# Crystals that contain lithium compared by elastic constant C44 and bulk modulus

The table lists the elastic constant C44 and bulk modulus of 13 crystals that contain lithium, calculated with PBEsol in Quantum ESPRESSO.

| crystal | C44 (GPa) | bulk modulus (GPa) |
|---|---|---|
| LiGa2Rh (Heusler) | 86.69 | 123.64 |
| LiIn2Ru (Heusler) | 77.40 | 109.26 |
| Li2CuGe (F-43m) | 74.14 | 67.46 |
| LiMgPdSn (F-43m) | 69.67 | 83.59 |
| LiAg2Si (Heusler) | 66.82 | 94.55 |
| LiMgCdPd (F-43m) | 53.67 | 77.41 |
| Li2InPd (F-43m) | 43.76 | 68.33 |
| LiInS2 (R-3m) | 28.65 | 53.88 |
| LiCd3 (Cu3Au type) | 24.36 | 50.13 |
| LiAgSe (half-Heusler) | 22.66 | 54.31 |
| Li2ZnSnS4 (I-42m) | 21.47 | 45.02 |
| NaLiCl2 (P4/mmm) | 15.76 | 29.65 |
| Li5GaTeN2 (P4/mmm) | 13.61 | 39.43 |

As a tendency, the bulk modulus is higher where the elastic constant C44 is higher. Compare Li2CuGe and LiAg2Si: Li2CuGe has the higher elastic constant C44 (74.14 GPa, 66.82 GPa), but the lower bulk modulus (67.46 GPa, 94.55 GPa). LiGa2Rh has the highest bulk modulus in the table, 123.64 GPa. NaLiCl2 has the lowest bulk modulus, 29.65 GPa.